## Properties of crystals of three elements: elastic constant C33, maximum zone-centre phonon frequency without LO shift and elastic constant C11

This table collects calculated elastic constant C33, maximum zone-centre phonon frequency without LO shift and elastic constant C11 for 8 crystals of three elements. All values come from EAM calculations carried out in LAMMPS 22 Jul 2025.

```
crystal   structure  C33 (GPa)  max. phonon at Γ, no LO shift (cm⁻¹)  C11 (GPa)
NiCuMo         P3m1      169.1                                217.79      119.5
Cu2AgPt       I-4m2      181.1                                224.74      158.3
AlAuPd6      P4/mmm      198.9                                269.00      199.1
NiCu2Pt         R3m      240.5                                277.16      224.3
Co2Cu4Pt        R3m      256.4                                281.71      229.0
Fe2CoNi2       R-3m      298.3                                289.58      271.1
FeNiPt2      P4/mmm      223.3                                240.10      272.1
Fe3Pd2Pt     P4/mmm      204.0                                241.51      284.5
```

The maximum zone-centre phonon frequency without LO shift ranges from 217.79 cm⁻¹ for NiCuMo to 289.58 cm⁻¹ for Fe2CoNi2. There is a general tendency for the elastic constant C33 to be higher in crystals with a higher maximum zone-centre phonon frequency without LO shift. Compared with FeNiPt2, AlAuPd6 has the higher maximum zone-centre phonon frequency without LO shift (269.00 cm⁻¹ against 240.10 cm⁻¹) and yet the lower elastic constant C33 (198.9 GPa against 223.3 GPa).